### Films that contain copper compared by work function and density of states near the Fermi level

The table lists work function and density of states near the Fermi level for 8 films that contain copper, calculated at the PBE+D3(BJ) level with VASP 6.6.1. All crystal structures had been relaxed with PBEsol prior to these calculations.

| crystal | crystal structure | film | work function (eV) | DOS within 0.2 eV of the Fermi level (states/eV per atom) |
|---|---|---|---|---|
| SrGaCu2(11-20) | R-3m | 4.2 Å | 3.237 | 0.8 |
| CuO(101) | P4_2/mmc | 7.6 Å | 5.380 | 0.7 |
| ZnCu(110) | CsCl type | 8.2 Å | 4.608 | 0.3 |
| Al2Cu3(001) | C2/m | 8.5 Å | 4.330 | 0.3 |
| CuSe2(100) | Pnnm | 5.0 Å | 5.038 | 0.6 |
| ZnAl4Cu(100) | I422 | 6.1 Å | 4.305 | 0.3 |
| Ba2CuO3(010) | Immm | 6.2 Å | 3.087 | 0.4 |
| Cu3Sn(0001) | P6_3/mmc | 8.5 Å | 4.422 | 0.3 |

Sorting by density of states near the Fermi level reveals no consistent pattern in the work function.